Formation energy and Young's modulus across crystals of space group C2/m that contain oxygen

This page lists the formation energy and Young's modulus of 10 crystals of space group C2/m that contain oxygen. I calculated all values with MACE-MPA-0 in MACE 0.3.16.

| crystal | formation energy (eV/atom) | Young's modulus (GPa) |
|---|---|---|
| Na5Li2AgO4 | -1.183 | 40.5 |
| NaSn2BiO6 | -1.573 | 69.4 |
| Y2InCu3O6 | -2.061 | 91.4 |
| KHf2BiO6 | -2.730 | 94.2 |
| Sc2Si2O7 | -3.335 | 186.1 |
| Al3InO6 | -2.706 | 204.4 |
| IrRu3O8 | -1.119 | 211.9 |
| AlB5O | -0.548 | 216.7 |
| Li2AlGaO4 | -2.473 | 226.9 |
| HfSiSn2O8 | -2.445 | 262.2 |

Formation energy ranges from -3.335 eV/atom for Sc2Si2O7 up to -0.548 eV/atom for AlB5O. Young's modulus does not follow formation energy in any obvious way in these data. For KHf2BiO6 the formation energy is -2.730 eV/atom and for Al3InO6 it is -2.706 eV/atom, nearly the same, while the Young's modulus is 94.2 GPa for KHf2BiO6 and 204.4 GPa for Al3InO6.